Calculated density of states near the Fermi level and work function for films that contain silicon

We calculated density of states near the Fermi level and work function for 8 films that contain silicon with BLYP, using SIESTA. The table gives the results. The underlying structures come from a prior relaxation with r2SCAN.

| crystal | crystal structure | film | DOS within 0.2 eV of the Fermi level (states/eV per atom) | work function (eV) |
|---|---|---|---|---|
| Si6GeC(11-20) | R3m | 7.4 Å | 0.2 | 4.46 |
| NiSi(001) | P2_13 | 8.9 Å | 0.3 | 4.21 |
| Pd2SiGe(010) | Pmc2_1 | 18.5 Å | 0.4 | 3.90 |
| CoNi3Si4(010) | Pmc2_1 | 11.3 Å | 0.4 | 3.76 |
| Sc2AlSi2(100) | P4/mbm | 16.4 Å | 0.5 | 2.82 |
| VMo4Si2Ge(101) | I4/mcm | 8.6 Å | 0.8 | 3.72 |
| BaSi(100) | Cmcm | 7.4 Å | 0.8 | 1.54 |
| TiTaSi2(11-20) | R-3m | 5.4 Å | 0.9 | 3.86 |

The work function ranges from 1.54 eV for BaSi(100) to 4.46 eV for Si6GeC(11-20). Where the work function is larger, the density of states near the Fermi level is mostly lower. The trend does not hold for TiTaSi2(11-20) and Sc2AlSi2(100). With 3.86 eV against 2.82 eV, the work function of TiTaSi2(11-20) is larger, while its density of states near the Fermi level, 0.9 states/eV per atom against 0.5 states/eV per atom, is higher.